Results for crystals of space group R3m: formation energy, band gap and volume per atom

Calculations with PBEsol in CP2K have given us the formation energy, band gap and volume per atom of 6 crystals of space group R3m, which are set out in the table below.

```
crystal	formation energy (eV/atom)	band gap (eV)	volume per atom (Å³)
AlBN2	-1.07	3.006	8.3
Al3Ga2P5	-0.52	1.453	20.6
Si5Ge3	0.02	0.517	21.5
AlBAsN	-0.60	0.167	12.6
Ge2SnPb5C2	0.87	0.000	25.9
Pd5SnPb	-0.20	0.000	18.0
```

The mean band gap of the 3 crystals that contain aluminium is 1.542 eV. The crystals that remain have a mean band gap of 0.172 eV. As the band gap becomes larger, the formation energy generally becomes lower, though a few crystals may depart from this pattern. The comparison between Al3Ga2P5 and AlBAsN runs the other way. Although the band gap of Al3Ga2P5 is larger, at 1.453 eV against 0.167 eV, its formation energy is higher, at −0.52 eV/atom against −0.60 eV/atom.

As is usual for PBEsol, the calculated band gaps are expected to be smaller than those found by measurement.